Using VASP 6.6.1 at the PBEsol level, we obtain the electron affinity, ionisation energy and band gap for 11 films with (100) faces. The table below summarizes them.

| crystal | crystal structure | film | electron affinity (eV) | ionisation energy (eV) | band gap (eV) |
|---|---|---|---|---|---|
| HfTiO4(100) | Pmn2_1 | 3.9 Å | 3.34 | 7.63 | 4.29 |
| ZrO2(100) | P4_2/nmc | 3.6 Å | 2.64 | 6.15 | 3.51 |
| HfO2(100) | Pca2_1 | 10.5 Å | 1.71 | 3.93 | 2.22 |
| MgZn2Te3(100) | – | 11 Å, Te at the surface | 3.44 | 5.37 | 1.92 |
| LiBeAs(100) | P4/nmm | 3.7 Å | 2.50 | 3.92 | 1.42 |
| Zn2HgSe3(100) | Imm2 | 8.2 Å | 4.29 | 5.58 | 1.29 |
| AlGa2As2P(100) | I-4m2 | 7.9 Å | 4.21 | 5.20 | 1.00 |
| Si2Sn(100) | I4_1/amd | 6.1 Å, H-capped | 3.67 | 4.48 | 0.81 |
| Sr2LiReO6(100) | I4/m | 11.0 Å | 4.92 | 5.61 | 0.69 |
| LuCrO3(100) | Pnma | 8.2 Å | 3.64 | 4.04 | 0.40 |
| ThHfAg2P2O2(100) | – | 8 Å, Hf at the surface | 3.78 | 4.01 | 0.23 |

The electron affinity and the band gap largely run against each other: where the electron affinity is larger, the band gap is usually smaller. Compare Zn2HgSe3(100) with LuCrO3(100). The electron affinity of Zn2HgSe3(100) is larger (4.29 eV against 3.64 eV), while its band gap is larger (1.29 eV against 0.40 eV).

Another exception involves HfTiO4(100) and HfO2(100). Although HfTiO4(100) has the larger electron affinity of the two, 3.34 eV compared with 1.71 eV, its band gap (4.29 eV) is larger than that of HfO2(100) (2.22 eV). For the electron affinity, Sr2LiReO6(100) marks the upper end of the table at 4.92 eV, and HfO2(100) marks the lower end at 1.71 eV.